The table lists the calculated density of states near the Fermi level, surface energy and work function of 10 films that contain tin, obtained at the PBEsol level with VASP.

| crystal | crystal structure | film | DOS within 0.2 eV of the Fermi level (states/eV per atom) | surface energy (J/m²) | work function (eV) |
|---|---|---|---|---|---|
| LiAuSn2(10-10) | P-3m1 | 7.5 Å | 0.358 | 0.6 | 3.6 |
| InSn(010) | C2/m | 10.2 Å | 0.523 | 0.5 | 4.0 |
| CuAu5Sn6(10-10) | P-3m1 | 11.2 Å | 0.498 | 0.8 | 4.4 |
| SnSb(100) | I-4m2 | 5.9 Å | 0.482 | 0.3 | 3.9 |
| NiPdSn2(100) | Pmn2_1 | 3.9 Å | 0.786 | 1.2 | 4.5 |
| NiSn(010) | Pnma | 9.5 Å | 0.527 | 1.4 | 4.6 |
| PdSn4(110) | Ccce | 8.6 Å | 0.449 | 0.7 | 4.3 |
| Ti3Sn(0001) | P6_3/mmc | 7.0 Å | 2.002 | 1.8 | 4.3 |
| Ni2AuSn(110) | Heusler | 8.6 Å | 0.632 | 1.2 | 4.9 |
| ZnNiSn2(11-20) | P-3m1 | 6.2 Å | 0.585 | 1.0 | 4.5 |

At one end of the range was Ti3Sn(0001), with a density of states near the Fermi level of 2.002 states/eV per atom. At the other was LiAuSn2(10-10), with 0.358 states/eV per atom. The surface energy and the density of states near the Fermi level tended to go up together in this table. The tendency did not hold for LiAuSn2(10-10) and SnSb(100). Although LiAuSn2(10-10) had the higher surface energy, 0.6 J/m² against 0.3 J/m², its density of states near the Fermi level was lower (0.358 states/eV per atom against 0.482 states/eV per atom). PdSn4(110) and InSn(010) likewise went against the trend. With 0.7 J/m², PdSn4(110) had a higher surface energy than InSn(010) with 0.5 J/m², while the density of states near the Fermi level of PdSn4(110), 0.449 states/eV per atom, was lower than that of InSn(010), 0.523 states/eV per atom.